Calculated values of the formation energy, density and lattice parameter a are reported here for 14 crystals of space group P3m1 that contain selenium. All calculations used r2SCAN+D3(BJ) as implemented in VASP 6.6.1.

```
crystal      formation energy (eV/atom)  density (g/cm³)  a (Å)
ZrSnSeS3                         -1.180             4.51  3.705
GeSnSeS3                         -0.370             4.60  3.580
Ga2TeSe                          -0.517             5.25  3.920
Sc5SbTe7Se2                      -1.286             5.35  4.076
TiSn2Se5S                        -0.726             5.40  3.716
Ti3TeSe5                         -1.227             5.42  3.567
ZrWSeS3                          -1.154             6.03  3.392
Nb2TeSe2S                        -0.921             6.16  3.474
SbAs5Te7Se2                      -0.022             6.23  4.025
Hf2SnTe2Se4                      -0.987             7.10  3.833
Nb2W2Se7S                        -0.817             7.54  3.357
VPt2Te3Se3                       -0.486             8.55  3.842
W4TeSe4S3                        -0.651             8.79  3.274
Pt5Te3Se6S                       -0.406             9.44  3.808
```

- Within this set, the lattice parameter a shows no consistent dependence on the density.
- Averaged over the 3 crystals that contain tungsten, the lattice parameter a is 3.341 Å. For the remaining crystals the mean is 3.777 Å.
- The largest lattice parameter a in the table belongs to Sc5SbTe7Se2 (4.076 Å). The smallest belongs to W4TeSe4S3 (3.274 Å).